### Table of bulk modulus and density for crystals of space group Pmm2

The data set covers 14 crystals of space group Pmm2. For each crystal it gives bulk modulus and density, calculated with MACE-MPA-0 using MACE.

| crystal | bulk modulus (GPa) | density (g/cm³) |
|---|---|---|
| Al2InBSb2P2 | 70.70 | 4.29 |
| ScCuSO | 92.98 | 4.41 |
| Al2GaInSb4 | 48.41 | 4.81 |
| Zn3AsP | 64.88 | 5.06 |
| MgZn2HgSe4 | 48.42 | 5.31 |
| TaBe2SbAs4 | 78.97 | 5.79 |
| Al6Co2NiCuRh2 | 180.00 | 6.68 |
| ZrVCu6 | 132.08 | 7.98 |
| HfTi2NbN4 | 256.66 | 8.36 |
| AlAg6As | 81.97 | 8.77 |
| CrMo7N8 | 403.11 | 8.90 |
| Fe2Co3Ni2Pd | 182.40 | 8.91 |
| CoPdGe2 | 123.72 | 8.93 |
| Nb2VWC4 | 338.59 | 9.03 |

The densities mostly follow the bulk moduli. A crystal with a higher bulk modulus usually has a higher density. HfTi2NbN4 and CoPdGe2 are one exception to this. The bulk modulus of HfTi2NbN4 is higher (256.66 GPa against 123.72 GPa). Its density is lower (8.36 g/cm³ against 8.93 g/cm³). The bulk modulus ranges from 48.41 GPa for Al2GaInSb4 to 403.11 GPa for CrMo7N8.